Electron affinity, mean nearest-neighbour distance and ionisation energy of films that contain oxygen, calculated values

The following table holds 8 films that contain oxygen together with their electron affinity, mean nearest-neighbour distance and ionisation energy, all calculated by me with PBE in VASP.

| crystal | crystal structure | film | electron affinity (eV) | mean nearest-neighbour distance (Å) | ionisation energy (eV) |
|---|---|---|---|---|---|
| TiNiO3(0001) | R-3 | 18.4 Å | 6.9 | 1.9004 | 6.89 |
| AgIO4(110) | I-42m | 3.7 Å | 6.1 | 1.8824 | 7.14 |
| BaO2(001) | I4/mmm | 13.8 Å | 2.0 | 1.8992 | 4.40 |
| MgO(001) | Pm-3n | 9.4 Å | 3.7 | 1.9322 | 4.39 |
| Si2N2O(110) | Cmc2_1 | 4.7 Å | 3.5 | 1.6419 | 6.76 |
| MgScGaO4(11-20) | R3m | 6.7 Å | 2.8 | 1.9399 | 5.86 |
| Cu2O(111) | Pn-3m | 7.4 Å | 4.3 | 1.8594 | 4.85 |
| Hf2Sn3O10(110) | – | 7 Å, Hf at the surface | 4.4 | 1.9963 | 6.06 |

No clear tendency links the mean nearest-neighbour distance to the ionisation energy among these crystals. The mean nearest-neighbour distance is largest for Hf2Sn3O10(110), with 1.9963 Å, and smallest for Si2N2O(110), with 1.6419 Å.